Calculated density, formation energy and mean nearest-neighbour distance of crystals of space group Pm that contain sulfur

Using PBE+D3(BJ) calculations run in VASP 6.6.1, the density, formation energy and mean nearest-neighbour distance were determined for 6 crystals of space group Pm that contain sulfur. The results are shown below. The column for the mean atomic mass requires no calculation, as its values are determined by the chemical formula alone.

| crystal | density (g/cm³) | mean atomic mass (u) | formation energy (eV/atom) | mean nearest-neighbour distance (Å) |
|---|---|---|---|---|
| VW3Se6S2 | 8.310 | 95.03 | −0.670 | 2.469 |
| TaReMo2Te4S4 | 8.110 | 99.81 | −0.583 | 2.504 |
| Hf4TeSe6S | 7.606 | 112.29 | −1.310 | 2.645 |
| Bi4Sb4Te5SeS6 | 6.631 | 111.61 | −0.248 | 2.826 |
| ZrHf3Se2S6 | 6.068 | 81.42 | −1.600 | 2.556 |
| NbVS4 | 4.310 | 45.35 | −1.063 | 2.382 |

At 2.826 Å, the mean nearest-neighbour distance of Bi4Sb4Te5SeS6 is largest among these crystals, and at 2.382 Å, that of NbVS4 is smallest. Sorting the crystals by mean atomic mass reveals a general tendency for the mean nearest-neighbour distance to be larger where the mean atomic mass is higher. Comparing VW3Se6S2 with ZrHf3Se2S6 shows a departure from the tendency: VW3Se6S2 has the higher mean atomic mass (95.03 u versus 81.42 u) but the smaller mean nearest-neighbour distance (2.469 Å versus 2.556 Å).